## Computed density and mean nearest-neighbour distance across crystals of three elements

For 11 crystals of three elements, density and mean nearest-neighbour distance were computed with the unnamed code at the HSE12 level and are collected below. Unlike the other columns, the mean atomic mass comes from the formula alone.

| crystal | density (g/cm³) | mean atomic mass (u) | mean nearest-neighbour distance (Å) |
|---|---|---|---|
| CaZn5Te6 (P-31m) | 6.21 | 94.4 | 2.8920 |
| In5Au6Bi (R32) | 11.86 | 163.7 | 2.8050 |
| Ca2ZnTe3 (P6_322) | 4.88 | 88.1 | 3.0908 |
| Cu3AsSe4 (P-43m) | 5.60 | 72.7 | 2.3979 |
| Fe2PtPb (F-43m) | 13.22 | 128.5 | 2.7576 |
| Mg2NbO3 (P-3m1) | 5.49 | 31.6 | 2.0856 |
| CoNiPt2 (P4/mmm) | 15.27 | 126.9 | 2.6541 |
| CaZnTe2 (P-31m) | 5.27 | 90.2 | 3.0162 |
| Mg3Te2Se (Immm) | 4.67 | 67.8 | 2.8256 |
| Mg2TaO3 (P-3m1) | 8.01 | 46.3 | 2.0875 |
| InAuPd (half-Heusler) | 11.06 | 139.4 | 2.7319 |

In general, mean atomic mass and density rise together in this set. For CaZnTe2 and Mg2TaO3, the trend is reversed: 90.2 u against 46.3 u in mean atomic mass, but 5.27 g/cm³ against 8.01 g/cm³ in density, so the density of CaZnTe2 is lower. More room per atom explains why CaZnTe2 is less dense than Mg2TaO3 although its atoms are heavier. Its volume per atom is 28.4 Å³, compared with 9.6 Å³, and density is mean atomic mass over volume per atom. A further exception is In5Au6Bi: its mean atomic mass of 163.7 u is higher than the 126.9 u of CoNiPt2, yet its density of 11.86 g/cm³ is lower than that of CoNiPt2 (15.27 g/cm³). Although its atoms are heavier, In5Au6Bi is the less dense of the two. The reason is its larger volume per atom, 22.9 Å³ against 13.8 Å³ for CoNiPt2, since density equals mean atomic mass over volume per atom. Densities range from 4.67 g/cm³ for Mg3Te2Se to 15.27 g/cm³ for CoNiPt2. A mean density of 5.26 g/cm³ is found for the 4 crystals that contain tellurium. The remaining crystals average 10.07 g/cm³.